I have now computed substitution energy, distance to the site's neighbours and maximum gap near the Fermi level for 15 titanium-doped crystals with r2SCAN, running VASP, and the results are collected in the following table.

```
crystal   crystal structure                             defect  substitution energy (eV)  mean distance to neighbours (Å)  max. gap near the Fermi level (eV)
Sr3V2O8                R-3m         Ti-doped, cell of 26 atoms                       1.8                           1.8034                                3.62
TaVO5                P4/nmm         Ti-doped, cell of 28 atoms                       0.5                           1.8056                                2.28
YNbO4                  C2/c         Ti-doped, cell of 24 atoms                       2.0                           1.8669                                3.85
WO3                  P4/ncc         Ti-doped, cell of 32 atoms                       1.8                           1.9616                                0.79
PbAs2O6               P-31m         Ti-doped, cell of 27 atoms                      -4.3                           1.9621                                2.37
ScAlN2                   Cm         Ti-doped, cell of 24 atoms                       1.2                           2.0177                                2.80
ScIn3O6                  R3         Ti-doped, cell of 40 atoms                       2.0                           2.0277                                2.65
ZrHfO4                   Pc         Ti-doped, cell of 24 atoms                       1.7                           2.0943                                3.38
Sc5AlN6                C2/m         Ti-doped, cell of 24 atoms                       0.3                           2.1482                                0.41
YSc4InN6                 Cm         Ti-doped, cell of 24 atoms                       1.0                           2.2000                                0.90
AgGaS2                I-42d         Ti-doped, cell of 32 atoms                      -1.1                           2.3487                                1.02
KFeSe2                 C2/c         Ti-doped, cell of 32 atoms                      -2.1                           2.4050                                0.77
Cr2CdSe4             spinel         Ti-doped, cell of 28 atoms                      -1.0                           2.6066                                0.36
BiSb3Se6                  –  Ti-doped, sheet, cell of 20 atoms                      -2.4                           2.6859                                0.48
Cs2ZrI6               Fm-3m         Ti-doped, cell of 36 atoms                       1.3                           2.7704                                1.34
```

The distance to the site's neighbours ranges from 1.8034 Å for Ti-doped Sr3V2O8 to 2.7704 Å for Ti-doped Cs2ZrI6. On the whole, a smaller distance to the site's neighbours is mostly found in the crystals whose maximum gap near the Fermi level is larger. I note an exception in Ti-doped Cs2ZrI6 compared with Ti-doped Sc5AlN6: its maximum gap near the Fermi level is larger (1.34 eV versus 0.41 eV), while its distance to the site's neighbours is larger (2.7704 Å versus 2.1482 Å).

I treat the defects as neutral, with energies for atoms exchanged with the pure elements.